This table collects 17 crystals that contain molybdenum. Their density of states near the Fermi level and maximum zone-centre phonon frequency without LO shift were calculated with Quantum ESPRESSO at the PBEsol level. The mean atomic mass column needs no calculation of its own, since the formula fixes it.

```
crystal,structure,DOS within 0.2 eV of the Fermi level (states/eV per atom),mean atomic mass (u),"max. phonon at Γ, no LO shift (cm⁻¹)"
W2Mo,I4/mmm,0.511,154.54,250.13
PtMo,Pmma,0.716,145.52,227.63
WMo,Cmmm,0.539,139.90,253.50
IrMo3,Pm-3n,1.166,120.02,286.97
Co2IrMo,P4/mmm,0.880,101.51,234.00
NbMo3,Cu3Au type,1.527,95.19,250.13
NiMo,WC type,0.958,77.32,262.04
RuMoSi,half-Heusler,0.176,75.03,315.65
VMo,Cmmm,0.849,73.45,286.13
Ti2NiMo,Heusler,0.529,62.59,269.48
Al3Mo2,I4/mmm,0.525,54.57,345.89
ZrMoN2,P-3m1,0.308,53.80,573.04
TiAl2Mo,I4/mmm,0.591,49.45,348.47
ReMoO6,P4mm,0.162,47.27,949.25
SrMoO3,cubic perovskite,0.348,46.31,648.21
CrMoCN,P3m1,0.483,43.49,714.47
NaMoO2,R-3m,0.261,37.73,634.86
```

The maximum zone-centre phonon frequency without LO shift spans from 227.63 cm⁻¹ for PtMo up to 949.25 cm⁻¹ for ReMoO6. The mean atomic mass mostly runs against the maximum zone-centre phonon frequency without LO shift: when the maximum zone-centre phonon frequency without LO shift is higher, the mean atomic mass is usually lower. One exception is IrMo3. Its maximum zone-centre phonon frequency without LO shift is higher than that of NiMo (286.97 cm⁻¹ against 262.04 cm⁻¹), yet its mean atomic mass is higher (120.02 u against 77.32 u). ReMoO6 and NaMoO2 also go against the tendency: ReMoO6 has the higher maximum zone-centre phonon frequency without LO shift of the two (949.25 cm⁻¹ against 634.86 cm⁻¹), yet its mean atomic mass is higher (47.27 u against 37.73 u). If you split the table, the 3 crystals that contain oxygen come to a mean maximum zone-centre phonon frequency without LO shift of 744.11 cm⁻¹, compared with 329.82 cm⁻¹ for the rest.